In the table that follows, 9 films that contain copper are listed together with their work function and density of states near the Fermi level, as calculated with r2SCAN in the unnamed plane-wave code. Prior to these calculations, the structures had been relaxed with PBE.

| crystal | crystal structure | film | work function (eV) | DOS within 0.2 eV of the Fermi level (states/eV per atom) |
|---|---|---|---|---|
| In4CuAg(100) | I422 | 6.9 Å | 4.1 | 0.418 |
| Al5Cu3Rh2(010) | Cm | 6.1 Å | 4.6 | 0.429 |
| Zn2Cu5(11-20) | R-3m | 3.9 Å | 4.1 | 0.352 |
| FeCu4(10-11) | R-3m | 8.8 Å | 4.5 | 0.455 |
| CuO(101) | – | 8 Å, O at the surface | 5.5 | 0.691 |
| Al3Cu4AgPt2(010) | Cm | 8.4 Å | 4.6 | 0.366 |
| ZnCuS2(11-20) | P3m1 | 7.5 Å | 6.0 | 0.449 |
| Fe6CoCu(010) | – | 8 Å, Cu at the surface | 4.7 | 0.637 |
| Cu3Se2(100) | P-42_1m | 9.6 Å | 5.7 | 0.725 |

Crystals with a larger work function tend to have a higher density of states near the Fermi level as well. The tendency does not hold for ZnCuS2(11-20) and CuO(101). Here ZnCuS2(11-20) has the larger work function (6.0 eV, against 5.5 eV for CuO(101)), but its density of states near the Fermi level, 0.449 states/eV per atom, is lower than the 0.691 states/eV per atom found for CuO(101).